Results for crystals of space group Pmmm that contain germanium: transverse speed of sound, minimum optical phonon frequency and Young's modulus

Here are the transverse speed of sound, minimum optical phonon frequency and Young's modulus of 14 crystals of space group Pmmm that contain germanium. None of these values is taken from experiment: each comes from my own PET-OMat-S calculation in UPET 0.3.1.

| crystal | transverse speed of sound (km/s) | min. optical phonon at Γ (cm⁻¹) | Young's modulus (GPa) |
|---|---|---|---|
| WSi2GeO8 | 4.294 | -203 | 297.7 |
| LiLaGeP2 | 2.423 | 91 | 73.4 |
| ZrTiSiGe | 2.236 | -33 | 80.0 |
| Ta3Ge5 | 2.388 | 36 | 163.3 |
| V2GePb | 2.110 | -115 | 108.4 |
| W2SiGe | 2.129 | -130 | 157.9 |
| Al3Co4Ge | 3.125 | 117 | 178.2 |
| Ta4Si3Ge | 2.602 | -98 | 199.4 |
| CsGeI2Cl | 1.444 | -180 | 22.5 |
| V2GeSn | 2.599 | -107 | 132.8 |
| Ti2V2Si3Ge | 3.090 | 23 | 132.8 |
| Ti3NbSi2Ge2 | 2.674 | -44 | 111.3 |
| Ta2SiGe | 2.502 | -98 | 190.6 |
| HfSi2GeO8 | 4.498 | -106 | 315.9 |

I looked for a connection between the minimum optical phonon frequency and the transverse speed of sound but see none that is clear. Among these crystals, the minimum optical phonon frequency of Al3Co4Ge is highest, at 117 cm⁻¹, while that of WSi2GeO8 is lowest, at -203 cm⁻¹. The phonon frequencies in the table include a negative value. By convention this denotes an imaginary frequency, and an imaginary frequency shows that the structure is not stable as given.